### Volume per atom, density and formation energy of crystals of space group Pm

For 13 crystals of space group Pm we have calculated the volume per atom, density and formation energy with PBEsol, using VASP, and the results are collected in the following table. Unlike the other columns, the mean atomic mass is not calculated but follows from the formula alone.

```
crystal      mean atomic mass (u)  volume per atom (Å³)  density (g/cm³)  formation energy (eV/atom)
GeSn2Pb                       129                 33.30            6.448                        0.16
Si2Ge3SnSb8                    98                 29.24            5.545                        0.25
Al3GaSb4                       80                 29.13            4.545                       −0.10
AlInSbAs                       85                 28.56            4.920                       −0.16
In3SbP2                        88                 28.21            5.181                       −0.12
Al8Sb3As2P3                    51                 24.16            3.540                       −0.31
In2AsN                         80                 21.16            6.249                        0.08
TaNbP2                         84                 17.54            7.948                       −0.45
Al3GaP2N2                      30                 14.87            3.360                       −0.63
ZrIrMo2Si4                     73                 14.66            8.321                       −0.45
LaIn4Bi3O12                    71                 13.74            8.563                       −1.75
Sc3Al3Ga2N8                    29                 11.95            4.058                       −1.33
FeNiBP                         39                  9.44            6.873                       −0.19
```

The formation energy spans a range from −1.75 eV/atom for LaIn4Bi3O12 up to 0.25 eV/atom for Si2Ge3SnSb8. Crystals with a larger volume per atom tend to have a higher formation energy as well, though the rule is not without exceptions. Exceptions exist, and Al3GaP2N2 and FeNiBP provide one. Although Al3GaP2N2 has the larger volume per atom of the two, 14.87 Å³ against 9.44 Å³, its formation energy of −0.63 eV/atom is lower than that of FeNiBP, −0.19 eV/atom.